**Table of gap between filled and empty levels and maximum atomic spin moment for nitrogen vacancies**

The table lists gap between filled and empty levels and maximum atomic spin moment for 9 nitrogen vacancies, calculated with HSE06 in VASP. All structures used here come from a prior relaxation with PBEsol.

\begin{tabular}{lrrrr}
\hline
crystal & crystal structure & defect & gap between filled and empty levels (eV) & max. spin moment of an atom (μB) \\
\hline
Al3InN4 & P3m1 & N vacancy (site 1 of 4), cell of 31 atoms & 0.143 & 0.052 \\
LiH2N & I-4 & N vacancy, cell of 31 atoms & 1.293 & 0.070 \\
Zr3Si3N8 & R3 & N vacancy (next to 3 Si), cell of 27 atoms & 0.000 & 0.080 \\
Si3N4 & P6\_3/m & N vacancy (site 1 of 2), cell of 41 atoms & 0.000 & 0.111 \\
Si3Ge3N8 & R3 & N vacancy (next to 3 Ge), cell of 27 atoms & 0.000 & 0.131 \\
HfGe5N8 & I-4 & N vacancy (next to 2 Ge and 1 Hf), cell of 27 atoms & 0.734 & 0.147 \\
BN & wurtzite & N vacancy, +1.5\% biaxial strain in the (0001) plane, cell of 35 atoms & 0.000 & 0.147 \\
ScAl5N6 & Cm & N vacancy (site 2 of 6), cell of 35 atoms & 1.178 & 0.176 \\
GaAl3N4 & P-43m & N vacancy, cell of 31 atoms & 0.224 & 0.200 \\
\hline
\end{tabular}

Averaged over the 3 crystals that contain silicon, the gap between filled and empty levels is 0.000 eV, against 0.595 eV for the rest. Sorting the crystals by maximum atomic spin moment leaves the gaps between filled and empty levels without a clear trend.